## Crystals that contain sodium, mean nearest-neighbour distance and density

This table lists the mean nearest-neighbour distance and density of 14 crystals that contain sodium, which I calculated with CHGNet 0.3.0 in the chgnet package. Unlike the other columns, the mean atomic mass needs no calculation beyond the formula.

| crystal | structure | mean atomic mass (u) | mean nearest-neighbour distance (Å) | density (g/cm³) |
|---|---|---|---|---|
| NaHO | Cmcm | 13 | 1.432 | 1.96 |
| NaMnPO4 | Pnma | 25 | 1.758 | 3.32 |
| NaC | I4_1/acd | 18 | 1.928 | 1.59 |
| Na2MoO4 | spinel | 29 | 1.984 | 3.46 |
| Na2Zn2O3 | P2_1/c | 32 | 2.082 | 3.99 |
| Na2CoSnO4 | C2/m | 36 | 2.187 | 5.04 |
| Na5NiSO2 | P4/mmm | 26 | 2.213 | 2.32 |
| K2NaScF6 | Fm-3m | 26 | 2.257 | 2.71 |
| NaInO2 | R-3m | 42 | 2.293 | 5.47 |
| NaCu4S4 | P-3m1 | 45 | 2.314 | 4.39 |
| NaF | rock salt | 21 | 2.351 | 2.68 |
| NaTiBrN | R3m | 41 | 2.386 | 4.16 |
| NaNbS2 | P6_3/mmc | 45 | 2.589 | 4.14 |
| Ba2NaLiAs2 | P-62m | 76 | 3.114 | 4.32 |

I see a tendency for crystals with a larger mean nearest-neighbour distance to have a higher mean atomic mass too, with some exceptions. NaF has a larger mean nearest-neighbour distance than Na2Zn2O3 (2.351 Å against 2.082 Å), yet its mean atomic mass is lower (21 u against 32 u). The mean nearest-neighbour distance is largest for Ba2NaLiAs2, at 3.114 Å, and smallest for NaHO, at 1.432 Å. I should point out that these calculations say nothing about whether every crystal listed can actually be made. Some are known only on paper.